**Values of maximum zone-centre phonon frequency without LO shift and minimum optical phonon frequency for a set of crystals of three elements**

Below are the maximum zone-centre phonon frequency without LO shift and minimum optical phonon frequency of 8 crystals of three elements. None of these numbers comes from experiment. They were all calculated in UPET at the PET-OMat-S level.

```
crystal       structure  max. phonon at Γ, no LO shift (cm⁻¹)  min. optical phonon at Γ (cm⁻¹)
Sc7GaN8            P2/m                                   650                             75.5
MgNi3O4           Pm-3n                                   624                           -264.6
Fe4Ni3Pt         I4/mmm                                   293                            109.8
InCu2Ag           P-6m2                                   246                             86.3
HfCrGa4            Pmmm                                   242                             40.6
Bi3Sb4Br3          C2/m                                   155                            -50.1
MnAuSn     half-Heusler                                   152                            139.8
GaInSb2          P4/mmm                                   146                            -34.0
```

In this table, knowing the minimum optical phonon frequency of a crystal tells you little about its maximum zone-centre phonon frequency without LO shift. The two are not clearly linked. Read the minus signs in this table with care. Each negative phonon frequency marks an imaginary frequency. So the structure, in this form, is not stable.